For 9 point defects in crystals that contain tellurium, the outward shift of the neighbours and maximum shift of a host atom were computed at the MACE-MPA-0+D3(BJ) level with MACE. The table gives the results.

```
crystal     crystal structure                                              defect  mean outward shift of neighbours (Å)  max. shift of a host atom (Å)
Sc2Te3                   R-3m                        Sc vacancy, cell of 34 atoms                                -0.005                           0.07
Mo4TeSe7                 P3m1          Se vacancy (site 5 of 7), cell of 35 atoms                                 0.063                           0.09
W2TeSeS2                 P3m1  W vacancy (next to 3 S and 3 Te), cell of 23 atoms                                -0.088                           0.17
BiTe                    P-3m1          Bi vacancy (site 2 of 3), cell of 35 atoms                                -0.023                           0.17
BiSb3Te5Se                 Cm          Sb vacancy (site 2 of 3), cell of 29 atoms                                -0.027                           0.20
Ga4TeSeS2                P3m1           S vacancy (site 1 of 2), cell of 31 atoms                                -0.249                           0.25
Sb2Te3                   Pnma          Sb vacancy (7-fold site), cell of 39 atoms                                -0.119                           0.69
Ga5InTe6                   Cm          Ga vacancy (site 5 of 5), cell of 35 atoms                                -0.293                           1.11
Ga4TeSe2S                P3m1          Ga vacancy (site 2 of 4), cell of 31 atoms                                -0.118                           1.73
```

Crystals with a larger outward shift of the neighbours mostly have a smaller maximum shift of a host atom. An exception appears between the Ga vacancy in Ga4TeSe2S (outward shift of the neighbours -0.118 Å, maximum shift of a host atom 1.73 Å) and the S vacancy in Ga4TeSeS2 (outward shift of the neighbours -0.249 Å, maximum shift of a host atom 0.25 Å). The outward shift of the neighbours is larger for the Ga vacancy in Ga4TeSe2S, but its maximum shift of a host atom is larger.